This table holds calculated maximum gap near the Fermi level and outward shift of the neighbours for 11 point defects in crystals that contain scandium. The method is PBEsol, and the program is the unnamed code.

| crystal | crystal structure | defect | max. gap near the Fermi level (eV) | mean outward shift of neighbours (Å) |
|---|---|---|---|---|
| ScAlN2 | P4/mmm | Sc vacancy, cell of 31 atoms | 1.4 | 0.0 |
| Ba2ScTaO6 | P4/mmm | Sc-on-Ba antisite, cell of 30 atoms | 2.2 | -0.1 |
| ScAl2InN4 | I-4 | Sc-on-In antisite, cell of 32 atoms | 2.7 | -0.1 |
| ScInN2 | Cm | N vacancy (site 3 of 6), cell of 35 atoms | 1.3 | -0.1 |
| YScInN3 | P3m1 | Y-on-In antisite, cell of 24 atoms | 0.9 | 0.0 |
| La2LuScO6 | Pm | O vacancy (site 1 of 6), cell of 29 atoms | 2.4 | 0.0 |
| Sc5GaN6 | P-3m1 | N vacancy (site 3 of 3), cell of 47 atoms | 0.2 | 0.1 |
| ScPdSb | half-Heusler | Sc vacancy, cell of 23 atoms | 0.4 | 0.0 |
| ScGaCu2O4 | P-3m1 | Ga-on-Sc antisite, cell of 32 atoms | 1.0 | -0.1 |
| LuScSi2O7 | C2 | Si vacancy, cell of 32 atoms | 3.9 | 0.1 |
| Sc2InN3 | P-3m1 | N vacancy (next to 3 In and 3 Sc), cell of 23 atoms | 0.6 | 0.0 |

Here outward shift of the neighbours says little about maximum gap near the Fermi level. The 4 crystals that contain oxygen have a mean maximum gap near the Fermi level of 2.4 eV. The others average 1.1 eV. Of all entries, the Si vacancy in LuScSi2O7 has the largest maximum gap near the Fermi level (3.9 eV) and the N vacancy in Sc5GaN6 the smallest (0.2 eV).